Listed are 6 crystals of space group I4mm with their mean nearest-neighbour distance, lattice parameter c and minimum direct gap, as calculated with PBEsol+U in SIESTA.

```
crystal	mean nearest-neighbour distance (Å)	c (Å)	minimum direct gap (eV)
TaNbO5	1.9052	9.56	1.14
ZrWO5	1.8681	9.69	1.25
WSnO5	1.8594	9.35	1.82
TaVO5	1.8046	9.11	0.20
TiWO5	1.8483	9.17	0.83
TaSbO5	1.9009	9.28	1.64
```

- A larger lattice parameter c tends to go with a larger mean nearest-neighbour distance.
- Although the lattice parameter c of ZrWO5 is larger than that of TaNbO5 (9.69 Å against 9.56 Å), its mean nearest-neighbour distance is smaller (1.8681 Å against 1.9052 Å).
- TaVO5 has the smallest lattice parameter c (9.11 Å), and ZrWO5 the largest (9.69 Å).